# Calculated degree of spin polarisation near the Fermi level, density, formation energy and mean nearest-neighbour distance of crystals of two elements

Listed here are 15 crystals of two elements together with their degree of spin polarisation near the Fermi level, density, formation energy and mean nearest-neighbour distance, which were computed with LDA using Quantum ESPRESSO.

```json
[
  {"crystal": "MnAs (Pnma)", "degree of spin polarisation (%)": 50.78, "density (g/cm³)": 8.16, "formation energy (eV/atom)": -0.28, "mean nearest-neighbour distance (Å)": 2.313},
  {"crystal": "FeSi (P6/mmm)", "degree of spin polarisation (%)": 62.61, "density (g/cm³)": 5.67, "formation energy (eV/atom)": -0.45, "mean nearest-neighbour distance (Å)": 2.339},
  {"crystal": "FeAs (NiAs type)", "degree of spin polarisation (%)": 34.74, "density (g/cm³)": 8.26, "formation energy (eV/atom)": -0.24, "mean nearest-neighbour distance (Å)": 2.375},
  {"crystal": "Fe7Co (Im-3m)", "degree of spin polarisation (%)": 27.55, "density (g/cm³)": 8.88, "formation energy (eV/atom)": 0.01, "mean nearest-neighbour distance (Å)": 2.390},
  {"crystal": "Co4Cu (Immm)", "degree of spin polarisation (%)": 67.09, "density (g/cm³)": 9.77, "formation energy (eV/atom)": 0.08, "mean nearest-neighbour distance (Å)": 2.391},
  {"crystal": "FeNi (CsCl type)", "degree of spin polarisation (%)": 79.84, "density (g/cm³)": 8.94, "formation energy (eV/atom)": 0.13, "mean nearest-neighbour distance (Å)": 2.399},
  {"crystal": "FeGe (P6/mmm)", "degree of spin polarisation (%)": 63.89, "density (g/cm³)": 7.99, "formation energy (eV/atom)": -0.22, "mean nearest-neighbour distance (Å)": 2.411},
  {"crystal": "MnAs (NiAs type)", "degree of spin polarisation (%)": 30.76, "density (g/cm³)": 7.69, "formation energy (eV/atom)": -0.17, "mean nearest-neighbour distance (Å)": 2.416},
  {"crystal": "Ni6Pt (C2/m)", "degree of spin polarisation (%)": 73.82, "density (g/cm³)": 11.99, "formation energy (eV/atom)": 0.00, "mean nearest-neighbour distance (Å)": 2.419},
  {"crystal": "NiPd (R-3m)", "degree of spin polarisation (%)": 74.49, "density (g/cm³)": 11.09, "formation energy (eV/atom)": 0.08, "mean nearest-neighbour distance (Å)": 2.561},
  {"crystal": "NiPd (WC type)", "degree of spin polarisation (%)": 81.18, "density (g/cm³)": 11.04, "formation energy (eV/atom)": 0.12, "mean nearest-neighbour distance (Å)": 2.564},
  {"crystal": "NiPd (P4/mmm)", "degree of spin polarisation (%)": 71.29, "density (g/cm³)": 11.18, "formation energy (eV/atom)": 0.05, "mean nearest-neighbour distance (Å)": 2.565},
  {"crystal": "FeSn (P6/mmm)", "degree of spin polarisation (%)": 46.30, "density (g/cm³)": 8.82, "formation energy (eV/atom)": -0.06, "mean nearest-neighbour distance (Å)": 2.586},
  {"crystal": "MnW3 (R-3m)", "degree of spin polarisation (%)": 30.66, "density (g/cm³)": 17.58, "formation energy (eV/atom)": 0.13, "mean nearest-neighbour distance (Å)": 2.644},
  {"crystal": "FePb (P6/mmm)", "degree of spin polarisation (%)": 23.86, "density (g/cm³)": 11.97, "formation energy (eV/atom)": 0.34, "mean nearest-neighbour distance (Å)": 2.674}
]
```

Among the entries, NiPd (WC type) has the highest degree of spin polarisation near the Fermi level at 81.18 %, while FePb has the lowest, at 23.86 %. Within this set, knowing the degree of spin polarisation near the Fermi level of a crystal says little about its density.

MnAs (NiAs type) and MnW3 nearly match in degree of spin polarisation near the Fermi level, at 30.76 % and 30.66 %, but not in density, where they give 7.69 g/cm³ and 17.58 g/cm³. Along the series FeSi 62.61 %, FeGe 63.89 %, FeSn 46.30 %, FePb 23.86 %, the degree of spin polarisation near the Fermi level does not change in one direction all the way. With LDA, calculated volumes are usually a little too small, so the densities are a little too high.